**Phosphorus-doped crystals, calculated substitution energy and change in volume per atom**

For 13 phosphorus-doped crystals, the table lists substitution energy and change in volume per atom as calculated at the PBEsol level in VASP.

| crystal | crystal structure | defect | substitution energy (eV) | change in volume (%) |
|---|---|---|---|---|
| ZrHfTiN3 | P3m1 | P-doped, cell of 24 atoms | 3.2 | 4.6 |
| SrHfO3 | I4/mcm | P-doped, cell of 30 atoms | 7.7 | 4.2 |
| MgTiO3 | C2/m | P-doped, cell of 30 atoms | 7.1 | 3.7 |
| VSi3C4 | P3m1 | P-doped, cell of 32 atoms | 1.5 | 3.6 |
| Ta2O5 | Cmmm | P-doped, cell of 28 atoms | 7.3 | 2.4 |
| CuAgS | Pnma | P-doped, cell of 24 atoms | 0.5 | 0.5 |
| Cu2ZnSnS4 | I-42m | P-doped, cell of 32 atoms | 1.1 | 0.1 |
| SiC | P6_3mc | P-doped, cell of 48 atoms | 2.5 | −0.5 |
| CoS2 | Pa-3 | P-doped, cell of 24 atoms | −0.5 | −0.6 |
| Nb2AsC | P6_3/mmc | P-doped, cell of 32 atoms | −0.5 | −0.6 |
| BaRh2As2 | I4/mmm | P-doped, cell of 25 atoms | −0.5 | −0.7 |
| Zn3Cd2Te2Se3 | R3m | P-doped, cell of 30 atoms | 1.4 | −1.4 |
| Cd3TeSeS | P3m1 | P-doped, cell of 24 atoms | 1.1 | −3.1 |

As a rule, a larger change in volume per atom goes with a higher substitution energy in this table, with some exceptions. P-doped CoS2 and P-doped Cd3TeSeS go against this: P-doped CoS2 has the larger change in volume per atom of the two (−0.6 % against −3.1 %), yet its substitution energy is lower (−0.5 eV against 1.1 eV). I find a mean change in volume per atom of 3.4 % for the 3 crystals that contain oxygen and of 0.2 % for the remainder.

The defects are neutral, and their energies are for atoms exchanged with the pure elements.